14 crystals of space group P-43m listed. Their density and mean nearest-neighbour distance were calculated with PW91, run in GPAW 26.7.0. The mean atomic mass column comes from the formula, not from the calculations.

| crystal | mean atomic mass (u) | density (g/cm³) | mean nearest-neighbour distance (Å) |
|---|---|---|---|
| K4SnS4 | 44.8 | 2.4 | 2.79 |
| K4SnTe4 | 87.3 | 3.4 | 3.10 |
| Si4GeC3 | 27.6 | 3.5 | 2.01 |
| Al4SbAs3 | 56.8 | 3.8 | 2.52 |
| Si4Ge3C | 42.8 | 3.8 | 2.17 |
| GaAl3As4 | 56.3 | 4.0 | 2.48 |
| Si3Ge5 | 55.9 | 4.1 | 2.44 |
| Al3InAs4 | 61.9 | 4.1 | 2.51 |
| Si3Ge4Sn | 61.7 | 4.3 | 2.47 |
| Ga3AlAs4 | 67.0 | 4.7 | 2.49 |
| AlIn3As4 | 83.9 | 5.0 | 2.57 |
| SiGe4Sn3 | 84.3 | 5.1 | 2.55 |
| In4As3P | 89.4 | 5.2 | 2.63 |
| In4SbAs3 | 100.7 | 5.4 | 2.71 |

Crystals with a higher mean atomic mass mostly have a larger mean nearest-neighbour distance too. Not without exceptions. Compare Ga3AlAs4 and K4SnS4. Ga3AlAs4 has the higher mean atomic mass, 67.0 u against 44.8 u. But its mean nearest-neighbour distance is smaller, 2.49 Å against 2.79 Å.

Densities here are likely slightly too low. PW91 usually gives volumes slightly larger than measured.